# Distance to the site's neighbours, density of states near the Fermi level and change in volume per atom calculated for point defects in crystals that contain aluminium

The table below gives the distance to the site's neighbours, density of states near the Fermi level and change in volume per atom of 7 point defects in crystals that contain aluminium. All values were obtained from revTPSS calculations carried out in VASP 6.6.1.

```
crystal     crystal structure                      defect  mean distance to neighbours (Å)  DOS within 0.4 eV of the Fermi level (states/eV per atom)  change in volume (%)
TiTaAl4                  Amm2  Sn-doped, cell of 36 atoms                           2.8882                                                       0.45                  1.15
MnAlGe                 P4/nmm                      25% Si                           2.5703                                                       0.43                 -1.41
Sc3AlC                  Pm-3m                      25% Ga                           3.1656                                                       0.32                 -0.59
TaNbAl6                P4/mmm                    16.7% Zn                           2.7889                                                       0.30                 -0.79
AlCu2Ag2                  R3m                      25% Si                           2.7135                                                       0.29                 -0.60
Al6Cu2Pt                P-3m1                    16.7% Si                           2.4691                                                       0.28                 -2.12
Al2Ga4P3N3                 Cm                     16.7% C                           2.0189                                                       0.11                  0.01
```

At 3.1656 Å, the distance to the site's neighbours of Sc3AlC with 25% Ga is the largest in the set. The smallest value, 2.0189 Å, belongs to Al2Ga4P3N3 with 16.7% C. In general, the distance to the site's neighbours tends to be larger where the density of states near the Fermi level is higher. The comparison of MnAlGe with 25% Si with TaNbAl6 with 16.7% Zn runs counter to this trend. Although MnAlGe with 25% Si has the higher density of states near the Fermi level of the two (0.43 states/eV per atom against 0.30 states/eV per atom), its distance to the site's neighbours is smaller (2.5703 Å against 2.7889 Å).